Crystals of space group R-3m: calculated mean nearest-neighbour distance and effective electron mass

The table below lists the mean nearest-neighbour distance and effective electron mass of 9 crystals of space group R-3m, all calculated with PBEsol in GPAW 26.7.0.

| crystal | mean nearest-neighbour distance (Å) | electron mass (mₑ) |
|---|---|---|
| NaCuI2 | 2.93 | 0.387 |
| K4TeSe | 3.33 | 0.305 |
| Zr3Sn3N8 | 2.10 | 0.524 |
| Ca2NCl | 2.55 | 0.572 |
| NaCuBr2 | 2.74 | 0.243 |
| NaCuCl2 | 2.59 | 0.328 |
| KIF2 | 2.22 | 2.137 |
| K2CaC2O6 | 1.66 | 0.873 |
| NaN3 | 1.51 | 1.470 |

The effective electron mass ranges from 0.243 mₑ for NaCuBr2 to 2.137 mₑ for KIF2. Sorting the crystals by effective electron mass reveals a general tendency for the mean nearest-neighbour distance to be smaller where the effective electron mass is larger. Comparing KIF2 with K2CaC2O6 shows a departure from the tendency: KIF2 has the larger effective electron mass (2.137 mₑ versus 0.873 mₑ) but the larger mean nearest-neighbour distance (2.22 Å versus 1.66 Å). The 3 crystals that contain copper have a mean effective electron mass of 0.319 mₑ, while the mean for the remaining crystals is 0.980 mₑ. No steady rise or fall of the effective electron mass is seen in NaCuCl2 0.328 mₑ, NaCuBr2 0.243 mₑ, NaCuI2 0.387 mₑ, a series whose members differ only in one element taken from successive rows of the same group.